**Table of distance to the site's neighbours and change in volume per atom for bismuth-doped crystals**

All entries in the table come from PET-OMat-S calculations in UPET 0.3.1 and give the distance to the site's neighbours and change in volume per atom of 8 bismuth-doped crystals.

| crystal | crystal structure | defect | mean distance to neighbours (Å) | change in volume (%) |
|---|---|---|---|---|
| Ag2Te | P2_1/c | Bi-doped, cell of 24 atoms | 3.0229 | 0.012 |
| ScAuSn | half-Heusler | Bi-doped, cell of 24 atoms | 2.9117 | 1.209 |
| Mg2Cd3Te3Se2 | Cm | Bi-doped, cell of 30 atoms | 2.8417 | 0.789 |
| SiSn | R3m | Bi-doped, cell of 30 atoms | 2.8129 | 1.247 |
| AlAgTe2 | I-42d | Bi-doped, cell of 32 atoms | 2.7865 | 0.533 |
| ZnCdCu4Sn2S8 | P-42m | Bi-doped, cell of 32 atoms | 2.6661 | 1.624 |
| HfSi2SnO8 | I-4m2 | Bi-doped, cell of 48 atoms | 2.3559 | 2.456 |
| SrTiO3 | Amm2 | Bi-doped, cell of 30 atoms | 2.2047 | 7.428 |

- The change in volume per atom is usually smaller where the distance to the site's neighbours is larger.
- The trend does not hold for Bi-doped ScAuSn and Bi-doped AlAgTe2, among others: Bi-doped ScAuSn has the larger distance to the site's neighbours of the two (2.9117 Å against 2.7865 Å) but a larger change in volume per atom (1.209 % against 0.533 %).
- For the 3 crystals that contain tellurium, the mean change in volume per atom comes to 0.445 %. The other crystals average 2.793 %.
- The change in volume per atom is largest for Bi-doped SrTiO3, at 7.428 %, and smallest for Bi-doped Ag2Te, at 0.012 %.